Comparing mean nearest-neighbour distance and minimum direct gap across crystals that contain carbon

The table lists 9 crystals that contain carbon together with their mean nearest-neighbour distance and minimum direct gap. All values were calculated with WC in SIESTA.

```
crystal	mean nearest-neighbour distance (Å)	minimum direct gap (eV)
Mg2Ag2CS (P4mm)	2.2483	0.3
Li2As2C (I4/mmm)	2.1478	0.7
TiC (zinc blende)	2.0358	0.4
BaPbC2S2N2Cl2 (Pm)	1.9760	2.8
SiC (zinc blende)	1.8977	4.5
SiC (P3m1)	1.8951	2.8
SrC2 (P-1)	1.7774	2.3
GeC2O6 (C222)	1.4360	3.9
SiC2N4 (Pn-3m)	1.2937	4.0
```

SiC (zinc blende) has the largest minimum direct gap in the table, 4.5 eV. At the other end, Mg2Ag2CS has the smallest minimum direct gap, 0.3 eV. On the whole, a larger minimum direct gap goes with a smaller mean nearest-neighbour distance in this table. A few crystals may not follow this. SiC (zinc blende) and SrC2 go against this tendency. SiC (zinc blende) has the larger minimum direct gap of the two (4.5 eV and 2.3 eV), but its mean nearest-neighbour distance of 1.8977 Å is larger than that of SrC2, which is 1.7774 Å.